Listed are 11 crystals that contain manganese with their volume per atom, formation energy and density, as calculated in VASP 6.6.1 with PBEsol. The mean atomic mass was not calculated but followed from the formula.

\begin{tabular}{lrrrrr}
\hline
crystal & structure & volume per atom (Å³) & mean atomic mass (u) & formation energy (eV/atom) & density (g/cm³) \\
\hline
NbMnO4 & Cmmm & 11.1 & 35.3 & -2.2976 & 5.3 \\
YMnO3 & P6\_3/mmc & 12.3 & 38.4 & -2.7222 & 5.2 \\
Mn2B & I4/mcm & 8.5 & 40.2 & -0.4951 & 7.9 \\
Sr2ZrMnO6 & P4/mmm & 12.6 & 41.7 & -2.8312 & 5.5 \\
Mn2Fe5Co & C2/m & 10.8 & 56.0 & 0.0612 & 8.6 \\
MnFe2Ni3 & P2/m & 10.8 & 57.1 & -0.0091 & 8.8 \\
MnCo2 & CdI2 type & 10.0 & 57.6 & 0.0455 & 9.6 \\
MnFeCoNi5 & Pmmm & 10.7 & 57.9 & -0.0648 & 9.0 \\
Mn3CrGa2 & Amm2 & 11.5 & 59.4 & -0.1457 & 8.6 \\
Mn3Hg2O5 & I4/mmm & 12.7 & 64.6 & -1.0010 & 8.5 \\
La2MnAlSe6 & P4/mmm & 22.8 & 83.4 & -1.0708 & 6.1 \\
\hline
\end{tabular}

The highest density was found for MnCo2, at 9.6 g/cm³. The lowest density was that of YMnO3, at 5.2 g/cm³. A tendency showed between density and formation energy: the two mostly rose together.

The comparison of MnFeCoNi5 with Mn2Fe5Co ran the other way. With 9.0 g/cm³ against 8.6 g/cm³, MnFeCoNi5 had the higher density, yet its formation energy of -0.0648 eV/atom was lower than the 0.0612 eV/atom of Mn2Fe5Co. Of the crystals listed, 4 contain oxygen. Their mean density was 6.1 g/cm³, that of the others 8.4 g/cm³.